GPAW 26.7.0 calculations at the PBEsol+D3 level gave the electron affinity, minimum direct gap and ionisation energy of 7 sheets that contain tin shown in the table. All structures used here had previously been relaxed with PBE+D3(BJ).

<table>
<tr><th>crystal</th><th>form</th><th>electron affinity (eV)</th><th>minimum direct gap (eV)</th><th>ionisation energy (eV)</th></tr>
<tr><td>SnS2</td><td>3 layers</td><td>5.2</td><td>1.7</td><td>6.5</td></tr>
<tr><td>BaSnF4</td><td>2 layers</td><td>2.3</td><td>3.4</td><td>5.6</td></tr>
<tr><td>SnSeS</td><td>3 layers</td><td>5.2</td><td>1.0</td><td>6.0</td></tr>
<tr><td>GeSn2Se6</td><td>2 layers</td><td>5.3</td><td>0.5</td><td>5.7</td></tr>
<tr><td>SnO</td><td>3 layers</td><td>3.8</td><td>1.7</td><td>4.2</td></tr>
<tr><td>Mg2SnBr6</td><td>single layer</td><td>3.5</td><td>3.2</td><td>6.3</td></tr>
<tr><td>SnPbI4</td><td>single layer</td><td>3.9</td><td>2.5</td><td>6.0</td></tr>
</table>

The electron affinity ranges from 2.3 eV for BaSnF4 to 5.3 eV for GeSn2Se6. A larger minimum direct gap usually goes together with a smaller electron affinity in this table. The trend is broken by SnPbI4 and SnO. With 2.5 eV, SnPbI4 has a larger minimum direct gap than SnO with 1.7 eV, but the electron affinity of SnPbI4 (3.9 eV) is larger than that of SnO (3.8 eV).